## Computed estimated Vickers hardness, maximum zone-centre phonon frequency without LO shift and Poisson's ratio of crystals of space group Cm that contain phosphorus

The following table holds the estimated Vickers hardness, maximum zone-centre phonon frequency without LO shift and Poisson's ratio of 11 crystals of space group Cm that contain phosphorus. All values come from calculations with SevenNet-0 in SevenNet.

| crystal | estimated Vickers hardness (GPa) | max. phonon at Γ, no LO shift (cm⁻¹) | Poisson's ratio |
|---|---|---|---|
| Al4In4P7N | 4 | 499.9 | 0.3247 |
| Al2In3BP6 | 4 | 559.7 | 0.3371 |
| AlIn3Sb2P2 | 2 | 375.3 | 0.3420 |
| Ga6SbAsP4 | 4 | 334.6 | 0.3168 |
| Ga4InSb4P | 3 | 298.1 | 0.3269 |
| Ga2In2SbP3 | 3 | 315.7 | 0.3243 |
| In6Sb2AsP3 | 2 | 286.5 | 0.3426 |
| AlGa5Sb5P | 3 | 306.7 | 0.3257 |
| Al3SbAsP | 4 | 376.7 | 0.3235 |
| AlGa4P5 | 4 | 377.8 | 0.3292 |
| AlGaInP3 | 5 | 386.4 | 0.3133 |

The maximum zone-centre phonon frequency without LO shift is highest for Al2In3BP6, at 559.7 cm⁻¹, and lowest for In6Sb2AsP3, at 286.5 cm⁻¹. Sorting by maximum zone-centre phonon frequency without LO shift, we find that the estimated Vickers hardness mostly rises along with it. A case that does not fit is the comparison of AlIn3Sb2P2 (maximum zone-centre phonon frequency without LO shift 375.3 cm⁻¹, estimated Vickers hardness 2 GPa) with Ga4InSb4P (maximum zone-centre phonon frequency without LO shift 298.1 cm⁻¹, estimated Vickers hardness 3 GPa), where the higher maximum zone-centre phonon frequency without LO shift is accompanied by a lower estimated Vickers hardness. A further exception appears for Al2In3BP6 and AlGaInP3. Although Al2In3BP6 has the higher maximum zone-centre phonon frequency without LO shift, with 559.7 cm⁻¹ against 386.4 cm⁻¹ for AlGaInP3, the calculation gives Al2In3BP6 an estimated Vickers hardness of 4 GPa, which is lower than the 5 GPa of AlGaInP3.